**Minimum optical phonon frequency and density of crystals that contain niobium**

The table lists 8 crystals that contain niobium. For each one it gives the minimum optical phonon frequency and density. All values were calculated with SevenNet-0 in SevenNet.

```
crystal                    min. optical phonon at Γ (cm⁻¹)  density (g/cm³)
TaNbMoP3 (R3)                                        87.06              8.2
NbBiO4 (P-4m2)                                     −164.66              7.9
NbAlFe2 (Heusler)                                   152.60              7.4
Nb4SiCN2 (C2/m)                                      97.17              6.9
Ti3Nb2N5 (R-3m)                                      88.76              6.5
BaNbO3 (cubic perovskite)                           115.26              6.4
Li2TaNbO6 (P4/mmm)                                 −259.21              5.1
CaNb2Se6 (P4_2/mnm)                                 −55.69              4.7
```

Of all crystals in the table, TaNbMoP3 has the highest density (8.2 g/cm³). CaNb2Se6 has the lowest density (4.7 g/cm³). We find no clear link between minimum optical phonon frequency and density in this data. For TaNbMoP3 and Ti3Nb2N5, the minimum optical phonon frequency is close: 87.06 cm⁻¹ versus 88.76 cm⁻¹. The density is not close: 8.2 g/cm³ versus 6.5 g/cm³. Check the table for negative frequencies. Each one is an imaginary frequency. When you find one, the structure is not stable in this form.